Table of degree of spin polarisation near the Fermi level and bulk modulus for crystals that contain iron

Here are 14 crystals that contain iron. For each I give the degree of spin polarisation near the Fermi level and bulk modulus as I calculated them at the PBEsol level with the unnamed plane-wave code.

| crystal | structure | degree of spin polarisation (%) | bulk modulus (GPa) |
|---|---|---|---|
| RbFe2Bi2 | I4/mmm | 11 | 44.3 |
| ZrFe2 | cubic Laves | 15 | 175.0 |
| Sc2Zn4FeGe2 | I4/mmm | 22 | 95.9 |
| Fe2PtSn | F-43m | 40 | 177.9 |
| Fe2NiSn | F-43m | 48 | 170.9 |
| Fe2NiPt5 | I4/mmm | 52 | 247.9 |
| TiFePb2O6 | P4/mmm | 52 | 172.1 |
| ThFe2 | cubic Laves | 53 | 116.8 |
| Fe2CoNi5 | Pmmm | 54 | 226.0 |
| FeRu2Sn | Heusler | 57 | 224.4 |
| MgFeO2 | P4/mmm | 58 | 141.2 |
| SrFeO2 | P4/mmm | 59 | 114.4 |
| Fe4Co3Rh | P4/mmm | 61 | 219.8 |
| Li2FeO2 | Immm | 100 | 99.8 |

In this table, degree of spin polarisation near the Fermi level does not follow bulk modulus in any consistent direction. Although ZrFe2 and TiFePb2O6 are about level in bulk modulus, at 175.0 GPa and 172.1 GPa, they are well apart in degree of spin polarisation near the Fermi level, at 15 % and 52 %.